# The mean nearest-neighbour distance, Debye temperature and bulk modulus of crystals of four elements, as calculated

For 15 crystals of four elements, the mean nearest-neighbour distance, Debye temperature and bulk modulus were calculated with PET-OMat-S, using UPET 0.3.1, and are collected in the following table.

<table>
<tr><th>crystal</th><th>mean nearest-neighbour distance (Å)</th><th>elastic Debye temperature (K)</th><th>bulk modulus (GPa)</th></tr>
<tr><td>Pb8TeSe3S4 (Pm)</td><td>3.0469</td><td>187.77</td><td>46.5</td></tr>
<tr><td>Sn8Te4SeS3 (R-3m)</td><td>3.0228</td><td>206.64</td><td>45.5</td></tr>
<tr><td>CaCoNiSn2 (I-4m2)</td><td>2.6927</td><td>144.60</td><td>66.3</td></tr>
<tr><td>Y3Au3Se4S2 (R3)</td><td>2.6388</td><td>158.16</td><td>38.1</td></tr>
<tr><td>Fe3NiPdPt (Pmm2)</td><td>2.5475</td><td>367.56</td><td>96.7</td></tr>
<tr><td>AlIn2As2P (Imm2)</td><td>2.5031</td><td>286.98</td><td>57.1</td></tr>
<tr><td>Ti3Co3SiGe2 (P-62m)</td><td>2.4461</td><td>490.31</td><td>168.2</td></tr>
<tr><td>Ti2V2NiSi3 (Pm)</td><td>2.4274</td><td>549.22</td><td>160.0</td></tr>
<tr><td>CoPtIr2Si4 (Pm)</td><td>2.3794</td><td>386.90</td><td>194.6</td></tr>
<tr><td>Zn2AlAgS4 (I-42m)</td><td>2.3328</td><td>317.00</td><td>67.0</td></tr>
<tr><td>Zr2Ti2VN5 (Immm)</td><td>2.1641</td><td>687.04</td><td>242.1</td></tr>
<tr><td>TiNbRu2O8 (Cmmm)</td><td>1.9908</td><td>563.13</td><td>214.0</td></tr>
<tr><td>TaNbV2O8 (Imm2)</td><td>1.9897</td><td>544.84</td><td>201.0</td></tr>
<tr><td>SiGe5SnC5 (Pm)</td><td>1.9503</td><td>491.25</td><td>117.8</td></tr>
<tr><td>AlBAsN (P3m1)</td><td>1.8104</td><td>677.51</td><td>137.1</td></tr>
</table>

The highest bulk modulus in the table is found for Zr2Ti2VN5 (242.1 GPa), and the lowest for Y3Au3Se4S2 (38.1 GPa). A tendency can be seen for the Debye temperature to be higher where the bulk modulus is higher. Against this tendency, CaCoNiSn2 has a higher bulk modulus than Sn8Te4SeS3 (66.3 GPa against 45.5 GPa) and still a lower Debye temperature (144.60 K against 206.64 K). The mean bulk modulus is 49.3 GPa among the 4 crystals that contain sulfur and 150.4 GPa among the others.